The following data cover 14 crystals that contain arsenic. Their density, band gap, static permittivity and maximum zone-centre phonon frequency without LO shift were calculated with PBE, using VASP.

| crystal | density (g/cm³) | band gap (eV) | static relative permittivity | max. phonon at Γ, no LO shift (cm⁻¹) |
|---|---|---|---|---|
| ScAs (zinc blende) | 3.5 | 1.57 | 13 | 239.6 |
| ZrCoAs (half-Heusler) | 7.5 | 1.21 | 27 | 245.4 |
| NaAlAsI (Fmmm) | 3.7 | 1.12 | 21 | 376.8 |
| K2SnAs2S6 (P-3) | 3.0 | 1.01 | 12 | 382.9 |
| Ca4As2O (I4/mmm) | 3.4 | 1.22 | 30 | 408.2 |
| Al3As2P (I-4m2) | 3.2 | 1.48 | 11 | 416.1 |
| Al5AsP4 (I-4) | 2.6 | 1.58 | 11 | 420.1 |
| NaBeAs (half-Heusler) | 3.5 | 1.62 | 13 | 425.6 |
| Al3AsP2 (I-4m2) | 2.8 | 1.52 | 11 | 430.2 |
| Al3AsP2 (Pmn2_1) | 2.8 | 1.31 | 11 | 440.8 |
| LaTiAsO6 (P312) | 5.1 | 2.57 | 24 | 669.1 |
| AlAsO3 (R3m) | 4.3 | 3.80 | 9 | 739.8 |
| AlAsO4 (I-4) | 2.7 | 4.25 | 4 | 933.5 |
| B6As (R-3m) | 3.6 | 2.64 | 8 | 1001.5 |

Of the crystals listed, Ca4As2O has the highest static permittivity (30) and AlAsO4 the lowest static permittivity (4). The maximum zone-centre phonon frequencies without LO shift and static permittivities broadly run in opposite directions: crystals with a higher maximum zone-centre phonon frequency without LO shift mostly show a lower static permittivity. Compare LaTiAsO6 with Al3As2P: the maximum zone-centre phonon frequency without LO shift is 669.1 cm⁻¹ for LaTiAsO6 and 416.1 cm⁻¹ for Al3As2P, so higher for LaTiAsO6, whereas the static permittivity of LaTiAsO6, 24, is higher than that of Al3As2P, 11. The maximum zone-centre phonon frequency without LO shift of Ca4As2O, 408.2 cm⁻¹, is close to that of Al3As2P, 416.1 cm⁻¹. Their static permittivities, however, are 30 and 11. For the 7 crystals that contain aluminium, the static permittivity averages 11. The remaining entries average 18. Measured band gaps are usually larger than those calculated with PBE.